Films that contain phosphorus, computed surface energy and mean nearest-neighbour distance

Below are surface energy and mean nearest-neighbour distance of 10 films that contain phosphorus. The values come from PET-MAD-S 1.6 calculations run in UPET.

| crystal | crystal structure | film | surface energy (J/m²) | mean nearest-neighbour distance (Å) |
|---|---|---|---|---|
| Ga2InP3(010) | Imm2 | 11.8 Å | 0.834 | 2.3696 |
| In3AsP2(100) | I4/mmm | 3.9 Å | 0.484 | 2.5427 |
| Ga5As4P(11-20) | R3m | 6.0 Å | 0.752 | 2.4088 |
| ZrVP(100) | Pnma | 6.6 Å | 2.462 | 2.4813 |
| ZrCu2P2(0001) | P-3m1 | 6.1 Å | 0.861 | 2.3106 |
| TiP(11-20) | P6_3/mmc | 5.2 Å | 1.849 | 2.3744 |
| Al4SbAs2P(11-20) | P3m1 | 6.1 Å | 0.708 | 2.4201 |
| InP(110) | zinc blende | 10.5 Å | 0.726 | 2.5323 |
| In5As3P2(11-20) | R3m | 4.3 Å | 0.523 | 2.5389 |
| AlIn2Sb2P(11-20) | P3m1 | 4.4 Å | 0.357 | 2.5587 |

At the top of the mean nearest-neighbour distance range is AlIn2Sb2P(11-20) with 2.5587 Å. At the bottom is ZrCu2P2(0001) with 2.3106 Å. In most pairs of crystals, the one with the higher surface energy has the smaller mean nearest-neighbour distance. Compare ZrVP(100) and Ga2InP3(010): surface energy is 2.462 J/m² and 0.834 J/m², mean nearest-neighbour distance is 2.4813 Å and 2.3696 Å. So ZrVP(100) has the higher surface energy but the larger mean nearest-neighbour distance.